A table of mean nearest-neighbour distance and bulk modulus for crystals of space group Pa-3

Calculations with PET-OMAD-S, carried out in UPET, give the mean nearest-neighbour distance and bulk modulus of the 8 crystals of space group Pa-3 listed below.

| crystal | mean nearest-neighbour distance (Å) | bulk modulus (GPa) |
|---|---|---|
| NiP2 | 2.21 | 165.3 |
| FeSe2 | 2.36 | 137.3 |
| NiAs2 | 2.37 | 122.4 |
| PtAs2 | 2.45 | 142.6 |
| PdAs2 | 2.46 | 119.1 |
| ZnSe2 | 2.46 | 62.8 |
| HgSe2 | 2.51 | 49.7 |
| CdSe2 | 2.52 | 53.9 |

With 2.52 Å, CdSe2 shows the largest mean nearest-neighbour distance of the set, whereas NiP2, at 2.21 Å, shows the smallest mean nearest-neighbour distance. On the whole, a higher bulk modulus goes with a smaller mean nearest-neighbour distance in this table. Compared with FeSe2, PtAs2 has the higher bulk modulus (142.6 GPa against 137.3 GPa). Even so, its mean nearest-neighbour distance is larger: 2.45 Å against 2.36 Å. Replacing one element by the next one down its group, as in ZnSe2 2.46 Å, CdSe2 2.52 Å, HgSe2 2.51 Å, does not shift the mean nearest-neighbour distance in one direction all the way.